Calculations with MACE-MPA-0, carried out in MACE, provide the formation energy and minimum optical phonon frequency of the 11 crystals of space group C2/c listed in the table below.

| crystal | formation energy (eV/atom) | min. optical phonon at Γ (cm⁻¹) |
|---|---|---|
| In2CuSn2 | 0.01 | 30 |
| PdP2 | -0.44 | 139 |
| Na2GeO2 | -1.39 | -110 |
| K2GeO3 | -1.73 | -80 |
| TaNbH2O6 | -2.33 | 33 |
| AlCuSi2O6 | -2.61 | 26 |
| Na2TaNbO6 | -2.65 | 24 |
| SiO2 | -2.98 | 76 |
| MgTiO3 | -3.03 | 81 |
| ScAlO3 | -3.32 | -217 |
| Sr2ScTaO6 | -3.37 | -67 |

No clear connection between the minimum optical phonon frequency and the formation energy can be discerned in these data. Among these crystals, the minimum optical phonon frequency is highest for PdP2 (139 cm⁻¹) and lowest for ScAlO3 (-217 cm⁻¹).

The negative entries in the table below are to be read as imaginary frequencies, which show that the structure, as given, is not dynamically stable.